Calculated values of maximum zone-centre phonon frequency without LO shift, shear modulus and volume per atom are given for 16 crystals of three elements. All calculations were carried out in UPET 0.3.1 at the PET-OMAD-S level.

```
crystal            max. phonon at Γ, no LO shift (cm⁻¹)  shear modulus (GPa)  volume per atom (Å³)
ScBiH6 (Fm-3m)                                     1593                   16                 16.72
GaBN2 (P3m1)                                       1028                  128                  8.58
TiWO5 (Pmn2_1)                                      976                   52                 13.07
InBN2 (I-42d)                                       815                  120                  9.55
HfMoN (Pmn2_1)                                      586                  112                 13.20
MgBeSe2 (P3m1)                                      498                   26                 21.27
MgBeS4 (P2_1/c)                                     476                   50                 15.98
LuRu2Si2 (I4/mmm)                                   428                   65                 15.85
GaInS3 (Cm)                                         371                   24                 21.03
Pt6Si2Ge (P-6)                                      366                   46                 14.60
Ga2AsP (I-42d)                                      359                   41                 21.35
LiCuSb (P6_3mc)                                     293                   24                 17.44
MgZnTe2 (P-4m2)                                     270                   16                 30.60
Ca2AsCl (R-3m)                                      239                   25                 25.64
TlCuSe2 (I-42d)                                     201                   18                 25.09
Sn3TeSe2 (P-3m1)                                    145                   23                 27.80
```

The volume per atom and the shear modulus largely run in opposite directions: the higher the shear modulus, the smaller the volume per atom in most cases. Against this tendency, the volume per atom of Ca2AsCl (25.64 Å³) is larger than that of ScBiH6 (16.72 Å³), even though the shear modulus of Ca2AsCl (25 GPa) is higher than that of ScBiH6 (16 GPa). A mean shear modulus of 120 GPa is obtained for the 3 crystals that contain nitrogen, compared with 33 GPa for the others.